For 8 crystals of four elements, the mean nearest-neighbour distance, density of states at the Fermi level and density were calculated with PBEsol, using SIESTA, and are given below. The mean atomic mass was taken from the formula and was not calculated.

```
crystal	structure	mean nearest-neighbour distance (Å)	DOS at the Fermi level (states/eV per atom)	mean atomic mass (u)	density (g/cm³)
AlBSbAs	Pmm2	2.3017	0.04	58.6	4.646
NiPtSiGe	Pmn2_1	2.3739	0.28	88.6	10.340
GaNi2Cu2Ag3	Pmmm	2.5781	0.29	79.7	9.816
MgHfTlAg	F-43m	2.9682	0.33	128.8	10.621
ZrNbPb2O6	P4/mmm	2.2010	0.38	69.5	8.400
InBSbAs	Pmm2	2.2943	0.49	80.6	5.824
MgTiTlAg	F-43m	2.9106	0.65	96.1	8.407
TiTaAl4Ni2	Pmm2	2.5426	0.65	56.8	6.641
```

The mean nearest-neighbour distance of AlBSbAs, 2.3017 Å, was close to that of InBSbAs, 2.2943 Å. Their densities of states at the Fermi level differed clearly, however: 0.04 states/eV per atom against 0.49 states/eV per atom. Sorting the crystals by mean nearest-neighbour distance did not bring the densities of states at the Fermi level into any clear order.